Computed surface energy and mean nearest-neighbour distance for films with (001) faces

The following table contains calculated values of the surface energy and mean nearest-neighbour distance for 16 films with (001) faces. The calculations were performed in the chgnet package with CHGNet 0.3.0.

```
crystal,crystal structure,film,surface energy (J/m²),mean nearest-neighbour distance (Å)
TiGeO4(001),P2_1/c,7.4 Å,0.82,1.856
CaMoO4(001),I4_1/a,8.5 Å,0.28,1.907
Fe2MoB4(001),Immm,18.7 Å,1.10,1.938
VF2(001),rutile,8.2 Å,0.79,2.067
SrSnO3(001),Pnma,8.7 Å,0.89,2.134
Hf2TiN3(001),Immm,14.0 Å,1.24,2.166
Hf2S3O(001),P2_1,13.1 Å,0.57,2.252
FeSi(001),P2_13,8.8 Å,0.91,2.287
MnP(001),Pnma,11.7 Å,0.92,2.290
PbF2(001),Pnma,11.7 Å,0.16,2.406
Si(001),I4_1/amd,4.6 Å,0.51,2.434
TiSi(001),Pnma,5.0 Å,1.51,2.452
Cu(001),fcc,10.7 Å,1.02,2.538
TaSi2(001),I4/mmm,8.2 Å,0.65,2.617
Nb(001),bcc,14.7 Å,1.95,2.847
CsCl(001),rock salt,3.5 Å,0.09,3.559
```

No clear relation between surface energy and mean nearest-neighbour distance is apparent in this table. The largest mean nearest-neighbour distance in the table belongs to CsCl(001) (3.559 Å). The smallest belongs to TiGeO4(001) (1.856 Å).